This table covers 14 crystals that contain silicon. The longitudinal speed of sound, maximum zone-centre phonon frequency without LO shift, bulk modulus and Debye temperature shown for each were calculated with PBE, with CP2K as the code.

| crystal | structure | longitudinal speed of sound (km/s) | max. phonon at Γ, no LO shift (cm⁻¹) | bulk modulus (GPa) | elastic Debye temperature (K) |
|---|---|---|---|---|---|
| TaNiSi | half-Heusler | 5.404 | 303 | 187.73 | 370.1 |
| SiC | Imm2 | 11.155 | 880 | 181.95 | 995.3 |
| HfPtSi | half-Heusler | 4.681 | 263 | 166.07 | 304.3 |
| Ni3PtSiGe3 | Pm | 4.929 | 383 | 136.07 | 356.2 |
| ZrSiO4 | F-43m | 7.758 | 1025 | 102.02 | 356.8 |
| Si2CO6 | C2 | 7.784 | 1138 | 84.50 | 720.9 |
| TiSi3Ge4 | P-43m | 5.096 | 356 | 66.38 | 292.4 |
| Si2Ge3Sn | I-4m2 | 5.268 | 377 | 62.18 | 363.2 |
| SiGe9 | Imm2 | 5.093 | 369 | 61.84 | 358.0 |
| Sc3AlSi | Pm-3m | 6.687 | 468 | 61.25 | 448.2 |
| SiGe9 | R3m | 5.010 | 372 | 59.78 | 351.2 |
| SiGe4Sn | P3m1 | 4.752 | 364 | 56.83 | 318.6 |
| SiSn2Pb | R3m | 3.340 | 279 | 37.70 | 191.8 |
| SiO2 | P3_121 | 4.496 | 1122 | 22.35 | 407.2 |

There is a tendency for a higher maximum zone-centre phonon frequency without LO shift to come with a higher Debye temperature, with some exceptions. One exception is Ni3PtSiGe3 compared with TaNiSi: Ni3PtSiGe3 has the higher maximum zone-centre phonon frequency without LO shift of the two (383 cm⁻¹ against 303 cm⁻¹), yet its Debye temperature is lower (356.2 K against 370.1 K). For the Debye temperature, the range runs from 191.8 K for SiSn2Pb up to 995.3 K for SiC.